**Point defects in crystals that contain mercury and their distance to the site's neighbours and change in volume per atom**

Calculations with PET-OMat-S, run in UPET 0.3.1, provide the distance to the site's neighbours and change in volume per atom of the 13 point defects in crystals that contain mercury listed below.

| crystal | crystal structure | defect | mean distance to neighbours (Å) | change in volume (%) |
|---|---|---|---|---|
| CdHgSeS | R3m | 25% Cu | 2.4033 | −4.875 |
| Cd3Hg2Te3Se2 | R3m | 16.7% P | 2.6137 | −3.357 |
| HgTe | zinc blende | 12.5% As | 2.6290 | −3.273 |
| ZnCd2HgS4 | P3m1 | Ag-doped, cell of 32 atoms | 2.5150 | −0.804 |
| CuHgSBr | Pmma | 12.5% Se | 2.4879 | −0.344 |
| CdHg2Te3 | P3m1 | Sb-doped, cell of 24 atoms | 2.7700 | −0.268 |
| Zn2HgS3 | P6_3mc | In-doped, cell of 36 atoms | 2.4965 | 0.101 |
| Cd2HgSeS2 | P3m1 | 12.5% In | 2.5856 | 0.607 |
| Zn2BeHgTe4 | Pmm2 | Br-doped, cell of 32 atoms | 2.9555 | 0.867 |
| LaZnHg2 | Heusler | In-doped, cell of 32 atoms | 3.2416 | 1.053 |
| CdHgS2 | P3m1 | Cl-doped, cell of 36 atoms | 2.9174 | 1.166 |
| In2HgTe4 | I-4 | 25% Zr | 2.7884 | 1.185 |
| KHgSb | P-6m2 | In-doped, cell of 24 atoms | 2.8420 | 1.399 |

The distance to the site's neighbours is largest for In-doped LaZnHg2, with 3.2416 Å, and smallest for CdHgSeS with 25% Cu, with 2.4033 Å. As a rule, those crystals whose change in volume per atom is larger also have a distance to the site's neighbours that is larger. Not every pair follows the trend. In-doped Zn2HgS3, whose change in volume per atom is larger than that of HgTe with 12.5% As (0.101 % versus −3.273 %), has a distance to the site's neighbours of 2.4965 Å, which is smaller than the 2.6290 Å found for HgTe with 12.5% As. CuHgSBr with 12.5% Se and Cd3Hg2Te3Se2 with 16.7% P also run against the tendency: the change in volume per atom is larger for CuHgSBr with 12.5% Se, at −0.344 % compared with −3.357 %, while the distance to the site's neighbours of CuHgSBr with 12.5% Se, 2.4879 Å, is smaller than that of Cd3Hg2Te3Se2 with 16.7% P, 2.6137 Å. Averaged over the 6 crystals that contain sulfur, the distance to the site's neighbours is 2.5676 Å. For the remaining crystals the average is 2.8343 Å.